**Minimum optical phonon frequency and minimum direct gap in a set of crystals of three elements**

This section reports calculated values of the minimum optical phonon frequency and minimum direct gap for 9 crystals of three elements. All calculations were carried out in SIESTA at the RPBE level.

| crystal | min. optical phonon at Γ (cm⁻¹) | minimum direct gap (eV) |
|---|---|---|
| Li2PdO2 (Immm) | 215 | 1.6 |
| NaLuO2 (I4_1/amd) | −65 | 3.8 |
| InBiF4 (Cmmm) | −45 | 1.7 |
| HfTiO4 (I-4m2) | −183 | 2.4 |
| GaAlSb2 (P-4m2) | 62 | 0.3 |
| Mg2CdSe3 (P-3m1) | 53 | 1.6 |
| NaYO2 (I4_1/amd) | −80 | 4.2 |
| AlInP2 (P-4m2) | 105 | 1.6 |
| MgZnO2 (P3m1) | 134 | 1.9 |

The minimum direct gap ranges from 0.3 eV for GaAlSb2 to 4.2 eV for NaYO2. The data suggest an inverse link between minimum optical phonon frequency and minimum direct gap, in the sense that a smaller minimum direct gap is mostly found together with a higher minimum optical phonon frequency. Against this tendency, MgZnO2 has a higher minimum optical phonon frequency than Mg2CdSe3 (134 cm⁻¹ and 53 cm⁻¹) but a larger minimum direct gap (1.9 eV and 1.6 eV). Separating out the 5 crystals that contain oxygen gives a mean minimum direct gap of 2.8 eV for this subset and 1.3 eV for the others.

The phonon frequencies are listed in the table, where imaginary values are reported as negative numbers. Any such value implies that the structure is unstable in this configuration.